Computed density, mean nearest-neighbour distance and net spin moment per atom of crystals of space group C2/m

Calculated values of density, mean nearest-neighbour distance and net spin moment per atom follow for 11 crystals of space group C2/m. Method: PBEsol. Program: VASP.

\begin{tabular}{lrrr}
\hline
crystal & density (g/cm³) & mean nearest-neighbour distance (Å) & net moment per atom (μB) \\
\hline
Co5Rh & 9.96 & 2.443 & 1.5 \\
Fe2Pd & 9.87 & 2.428 & 0.0 \\
Co5Cu & 9.43 & 2.424 & 1.3 \\
CaHfMn4Si4 & 6.29 & 2.417 & 0.7 \\
LiVS2 & 3.50 & 2.411 & 0.0 \\
FeCo & 8.76 & 2.398 & 2.1 \\
Sr4IrRuO8 & 6.76 & 2.104 & 0.1 \\
NaVO2 & 4.39 & 2.087 & 0.0 \\
Ca2VPtO6 & 6.44 & 2.030 & 0.1 \\
Ti2TaNbO8 & 6.22 & 1.989 & 0.1 \\
Li3Co2AgO6 & 5.18 & 1.911 & 0.0 \\
\hline
\end{tabular}

The density of Co5Rh is the highest in the set (9.96 g/cm³). The density of LiVS2 is the lowest (3.50 g/cm³). The trend is positive. Crystals whose mean nearest-neighbour distance is larger usually show a higher density. Compare LiVS2 and Ca2VPtO6. Mean nearest-neighbour distance: 2.411 Å and 2.030 Å. Density: 3.50 g/cm³ and 6.44 g/cm³. So LiVS2 has the larger mean nearest-neighbour distance but the lower density. The 3 crystals that contain vanadium have a mean density of 4.78 g/cm³. The others average 7.81 g/cm³. Fe2Pd (2.428 Å) and CaHfMn4Si4 (2.417 Å) are close in mean nearest-neighbour distance. Their density values, 9.87 g/cm³ and 6.29 g/cm³, are well apart.

These calculations do not show whether all of these crystals can be made. Some exist only on paper.